The 7 crystals that contain silicon in the table below are compared by their density of states near the Fermi level and Fermi velocity, which were computed with GPAW 26.7.0 at the PBE level.

```
crystal	DOS within 0.2 eV of the Fermi level (states/eV per atom)	mean Fermi velocity (×10⁵ m/s)
HfWSi (half-Heusler)	1.0	2.03
Ti2ZnSi (Pmmm)	0.8	2.86
RuSi (P6_3/mmc)	0.3	4.44
VSi2B (R3m)	0.5	4.59
NbSi2B (R3m)	0.4	5.28
LiSiGe (R3m)	0.3	7.50
Ru2SiGe (Heusler)	0.2	8.34
```

Crystals with a higher Fermi velocity tend to have a lower density of states near the Fermi level, although this is a general tendency and not a strict rule. When NbSi2B and RuSi are compared, the tendency is reversed: NbSi2B has the higher Fermi velocity, 5.28 ×10⁵ m/s against 4.44 ×10⁵ m/s, yet its density of states near the Fermi level is higher, 0.4 states/eV per atom against 0.3 states/eV per atom. Of all the crystals in the table, HfWSi has the highest density of states near the Fermi level at 1.0 states/eV per atom, while Ru2SiGe has the lowest density of states near the Fermi level at 0.2 states/eV per atom.